Computed density and lattice parameter a for a set of crystals of space group P-6

The table lists the density and lattice parameter a of 6 crystals of space group P-6, calculated with BEEF-vdW in VASP. The mean atomic mass column is derived from the formula, not from the calculations.

```
crystal  density (g/cm³)  mean atomic mass (u)   a (Å)
TiTaVN3             8.40                  53.6  5.0874
TaNbVN3             9.36                  61.1  5.1384
HfTaVN3            11.19                  75.4  5.1804
ZrTaVN3             8.98                  60.9  5.1988
HfWN2              13.84                  97.6  5.2580
ZrWN2              10.55                  75.8  5.2937
```

The lattice parameter a ranges from 5.0874 Å for TiTaVN3 to 5.2937 Å for ZrWN2. There is a broad tendency for the lattice parameter a and the mean atomic mass to rise together, with some exceptions.

Compare ZrTaVN3 and TaNbVN3: the lattice parameter a is larger for ZrTaVN3 (5.1988 Å as opposed to 5.1384 Å), yet the mean atomic mass of ZrTaVN3 is lower, at 60.9 u against 61.1 u. For TiTaVN3 5.0874 Å, ZrTaVN3 5.1988 Å, HfTaVN3 5.1804 Å, which differ only in one element taken from successive rows of the same group, the lattice parameter a does not vary monotonically.